Listed below are 14 crystals that contain yttrium with their band gaps, as computed with LDA in GPAW. The crystal structures were relaxed beforehand with PBEsol, a different method from the one used for these values. Unlike the other columns, the mean atomic mass is obtained directly from the formula and not from the calculations.

<table>
<tr><th>crystal</th><th>structure</th><th>band gap (eV)</th><th>mean atomic mass (u)</th></tr>
<tr><td>YScInN3</td><td>P3m1</td><td>1.1</td><td>48</td></tr>
<tr><td>YScAl2N4</td><td>Pmm2</td><td>0.7</td><td>30</td></tr>
<tr><td>YCoO3</td><td>R-3c</td><td>0.2</td><td>39</td></tr>
<tr><td>Y2O3</td><td>P-3m1</td><td>4.1</td><td>45</td></tr>
<tr><td>YAlO3</td><td>R-3</td><td>4.7</td><td>33</td></tr>
<tr><td>YVO4</td><td>I4_1/amd</td><td>2.7</td><td>34</td></tr>
<tr><td>YVCu2Si4</td><td>P4mm</td><td>0.0</td><td>47</td></tr>
<tr><td>Y2Sc2InN5</td><td>P1</td><td>0.7</td><td>45</td></tr>
<tr><td>YAlGaN3</td><td>P2_1</td><td>2.3</td><td>38</td></tr>
<tr><td>Y2O3</td><td>Pbcn</td><td>4.3</td><td>45</td></tr>
<tr><td>SrYIr4C4</td><td>F222</td><td>0.0</td><td>99</td></tr>
<tr><td>YInMoGeS8</td><td>I-4m2</td><td>0.0</td><td>52</td></tr>
<tr><td>YCo3Ir2</td><td>P6/mmm</td><td>0.0</td><td>108</td></tr>
<tr><td>Y2ScAlO6</td><td>R3</td><td>4.5</td><td>35</td></tr>
</table>

The 6 crystals that contain oxygen have a mean band gap of 3.4 eV, the others a mean of 0.6 eV. A higher mean atomic mass tends to accompany a smaller band gap, though not in every case. Y2O3 (Pbcn) departs from this tendency: its mean atomic mass is higher than that of YScAl2N4 (45 u against 30 u), yet its band gap is larger (4.3 eV against 0.7 eV). Another exception concerns YScInN3 and YCoO3. The mean atomic mass of YScInN3, 48 u, is higher than that of YCoO3, 39 u, yet the band gap of YScInN3, 1.1 eV, is larger than that of YCoO3, 0.2 eV.